**Computed maximum atomic spin moments for a set of crystals that contain oxygen**

Calculations with revPBE in GPAW 26.7.0 supply the maximum atomic spin moments of the 11 crystals that contain oxygen shown below. The crystal structures had previously been relaxed with PBEsol, and these calculations were made on the relaxed structures. The mean atomic mass is not a result of the calculations. It follows directly from the chemical formula.

<table>
<tr><th>crystal</th><th>mean atomic mass (u)</th><th>max. spin moment of an atom (μB)</th></tr>
<tr><td>SrRuO3 (cubic perovskite)</td><td>47</td><td>1.001</td></tr>
<tr><td>CdCo2O3 (P6_3mc)</td><td>46</td><td>2.443</td></tr>
<tr><td>La2AlFeO6 (C2/m)</td><td>46</td><td>3.961</td></tr>
<tr><td>InCoO3 (cubic perovskite)</td><td>44</td><td>1.089</td></tr>
<tr><td>Sc2TiBiO6 (R3)</td><td>44</td><td>0.189</td></tr>
<tr><td>SrFeO2 (P4/mmm)</td><td>44</td><td>2.757</td></tr>
<tr><td>NbRuO4 (Cmmm)</td><td>43</td><td>0.293</td></tr>
<tr><td>SrCaFe2O4 (P4/mmm)</td><td>38</td><td>2.721</td></tr>
<tr><td>Fe4TeSeO12 (Cmmm)</td><td>35</td><td>1.167</td></tr>
<tr><td>MgCoO2 (Pmc2_1)</td><td>29</td><td>2.284</td></tr>
<tr><td>VO2 (P4_2/mnm)</td><td>28</td><td>1.029</td></tr>
</table>

The values of the mean atomic mass and those of the maximum atomic spin moment vary independently of one another, as far as this table shows. The mean maximum atomic spin moment is 2.651 μB for the 4 crystals that contain iron, as against 1.190 μB for the rest of the table. The maximum atomic spin moment ranges from 0.189 μB for Sc2TiBiO6 to 3.961 μB for La2AlFeO6.